### Crystals of space group R3m and their calculated elastic constant C12, elastic constant C13 and elastic constant C44

In a series of MACE calculations with MACE-MPA-0, the elastic constant C12, elastic constant C13 and elastic constant C44 were determined for 19 crystals of space group R3m, and the table summarizes the outcome. These results say nothing about whether all of the crystals can be made, and some of them have so far existed only on paper.

| crystal | C12 (GPa) | C13 (GPa) | C44 (GPa) |
|---|---|---|---|
| Ti3NbCo8 | 150.61 | 142.25 | 60 |
| ScAlGa2N4 | 139.49 | 96.08 | 101 |
| Al2CoCu | 104.35 | 81.46 | 46 |
| AlInHgO4 | 101.33 | 106.63 | 19 |
| ZnGeN2 | 92.99 | 69.50 | 63 |
| Al3NiAg | 78.04 | 69.30 | 34 |
| MnCdO2 | 74.94 | 67.55 | 10 |
| Mn2CoNiSb2 | 69.24 | 64.22 | 59 |
| MgCdO2 | 64.34 | 65.16 | 24 |
| GaAuSe2 | 61.66 | 10.82 | 5 |
| Al4GaAs4P | 60.19 | 50.18 | 32 |
| Si3Ge5C2 | 58.86 | 46.42 | 30 |
| Al4GaBiAs4 | 51.25 | 44.02 | 24 |
| Mg4CdTeS4 | 38.24 | 32.99 | 12 |
| GaIn4As5 | 37.89 | 31.66 | 19 |
| Mn2Hg2SeS3 | 36.86 | 28.80 | 10 |
| AlGaIn2SbAs3 | 35.46 | 30.75 | 20 |
| Mg4Te2SeS | 34.59 | 30.33 | 13 |
| Zn4Te2SeS | 32.91 | 26.22 | 18 |

Within the table, ScAlGa2N4 has the highest elastic constant C44, at 101 GPa, while GaAuSe2 has the lowest, at 5 GPa. Crystals with a higher elastic constant C13 tend to have a higher elastic constant C44 as well, although the trend is not strict. Not all crystals follow the trend, as AlInHgO4 and Mn2CoNiSb2 show. The elastic constant C13 is higher for AlInHgO4 (106.63 GPa versus 64.22 GPa), but the elastic constant C44 of AlInHgO4, 19 GPa, is lower than that of Mn2CoNiSb2, 59 GPa. A second departure from this tendency appears for MnCdO2 and AlGaIn2SbAs3: although MnCdO2 has the higher elastic constant C13 (67.55 GPa against 30.75 GPa), its elastic constant C44 of 10 GPa is lower than the 20 GPa found for AlGaIn2SbAs3. The 3 crystals that contain cobalt have a mean elastic constant C44 of 55 GPa, while the remaining crystals average 27 GPa.